# Calculated maximum zone-centre phonon frequency without LO shift, lattice parameter a and minimum optical phonon frequency of crystals of space group R3m that contain hydrogen

Using UPET at the PET-MAD-S 1.6 level, the maximum zone-centre phonon frequency without LO shift, lattice parameter a and minimum optical phonon frequency were obtained for 7 crystals of space group R3m that contain hydrogen. They are listed below.

```json
[
  {"crystal": "Ag2HN", "max. phonon at Γ, no LO shift (cm⁻¹)": 3236.7, "a (Å)": 4.09, "min. optical phonon at Γ (cm⁻¹)": -320},
  {"crystal": "Ba2HF3", "max. phonon at Γ, no LO shift (cm⁻¹)": 815.4, "a (Å)": 4.39, "min. optical phonon at Γ (cm⁻¹)": 68},
  {"crystal": "Cu2HN", "max. phonon at Γ, no LO shift (cm⁻¹)": 2978.9, "a (Å)": 3.59, "min. optical phonon at Γ (cm⁻¹)": -414},
  {"crystal": "BaPH", "max. phonon at Γ, no LO shift (cm⁻¹)": 2156.8, "a (Å)": 4.87, "min. optical phonon at Γ (cm⁻¹)": 140},
  {"crystal": "BaAsH", "max. phonon at Γ, no LO shift (cm⁻¹)": 2029.3, "a (Å)": 4.98, "min. optical phonon at Γ (cm⁻¹)": 100},
  {"crystal": "Hg2PH", "max. phonon at Γ, no LO shift (cm⁻¹)": 1182.8, "a (Å)": 4.16, "min. optical phonon at Γ (cm⁻¹)": -336},
  {"crystal": "BaSbH", "max. phonon at Γ, no LO shift (cm⁻¹)": 1795.6, "a (Å)": 5.21, "min. optical phonon at Γ (cm⁻¹)": 93}
]
```

At 5.21 Å, the lattice parameter a of BaSbH is the largest in the table. That of Cu2HN, 3.59 Å, is the smallest. The lattice parameter a and the minimum optical phonon frequency tend to rise together. The tendency does not hold for BaSbH and BaPH. Although BaSbH has the larger lattice parameter a of the two (5.21 Å, 4.87 Å), its minimum optical phonon frequency of 93 cm⁻¹ is lower than the 140 cm⁻¹ of BaPH.

A negative frequency in the table stands for an imaginary phonon mode, so the structure is not stable in the form considered.